Calculated with MACE-MPA-0 in MACE 0.3.16, the density, mean nearest-neighbour distance, elastic constant C11 and minimum optical phonon frequency of 12 crystals that contain nitrogen are collected in the table below.

| crystal | structure | density (g/cm³) | mean nearest-neighbour distance (Å) | C11 (GPa) | min. optical phonon at Γ (cm⁻¹) |
|---|---|---|---|---|---|
| ScSn3N4 | Pm-3m | 6.78 | 2.4093 | 192.12 | −174 |
| TaN | NiAs type | 14.91 | 2.2305 | 676.51 | 107 |
| InAlN2 | P4/mmm | 6.43 | 2.2061 | 395.69 | −212 |
| HfVCN | P4/mmm | 9.85 | 2.1767 | 453.77 | 99 |
| Ga7SbAs3N3 | R3m | 5.55 | 2.1761 | 89.70 | 27 |
| Hf3Sn3N8 | R-3m | 8.81 | 2.1360 | 298.39 | 43 |
| HfTiCrN3 | P3m1 | 9.07 | 2.1153 | 396.81 | 96 |
| SrLi4N2 | I4_1/amd | 2.44 | 2.0606 | 112.12 | 61 |
| CaLi4N2 | I4_1/amd | 1.77 | 2.0210 | 132.42 | 92 |
| Ga3In2N5 | R3m | 6.31 | 2.0094 | 224.41 | 57 |
| In5BN6 | R3 | 6.73 | 1.9244 | 192.45 | 84 |
| CdGeN2 | R-3m | 5.29 | 1.8901 | 89.62 | 97 |

Where the density is higher, the elastic constant C11 is usually higher too. The tendency fails for ScSn3N4 and InAlN2. Although ScSn3N4 has the higher density, 6.78 g/cm³ against 6.43 g/cm³, its elastic constant C11 of 192.12 GPa is lower than the 395.69 GPa of InAlN2. Likewise, the density of Ga7SbAs3N3 is higher than that of CaLi4N2, 5.55 g/cm³ against 1.77 g/cm³, yet the elastic constant C11 of Ga7SbAs3N3 is lower, 89.70 GPa against 132.42 GPa. At 676.51 GPa, the elastic constant C11 of TaN is the highest in the set, and at 89.62 GPa, that of CdGeN2 is the lowest.

In the phonon frequency table, a negative entry stands for an imaginary frequency, which means the structure is not stable as given.